# Computed formation energy, net spin moment per atom and volume per atom for a set of crystals of three elements

For 9 crystals of three elements, the formation energy, net spin moment per atom and volume per atom were calculated with PBE in VASP. The values are given below. Unlike the other columns, the mean atomic mass is fixed by the formula.

| crystal | formation energy (eV/atom) | net moment per atom (μB) | volume per atom (Å³) | mean atomic mass (u) |
|---|---|---|---|---|
| Cr4NiP (P4/mcc) | −0.069 | 0.00 | 11.5 | 49.61 |
| Ta7Mn6Si8 (P2/m) | −0.294 | 0.00 | 14.2 | 86.71 |
| Nb3Mn2Si (Fd-3m) | −0.324 | 0.11 | 14.8 | 69.45 |
| Zr2FeCo3 (R-3m) | −0.322 | 0.50 | 13.9 | 69.18 |
| Ni2PdPt (R3m) | 0.016 | 0.50 | 13.5 | 104.72 |
| Cr2MoN3 (Immm) | −0.343 | 0.75 | 9.3 | 40.33 |
| VCo4Ge2 (P4_2/mnm) | −0.049 | 0.94 | 12.8 | 61.70 |
| EuPd2As2 (P4/mmm) | −0.777 | 1.36 | 19.9 | 102.93 |
| Mn2ZnNi (P4/mmm) | 0.013 | 1.89 | 13.2 | 58.49 |

No clear relation between the net spin moment per atom and the mean atomic mass is seen in this table.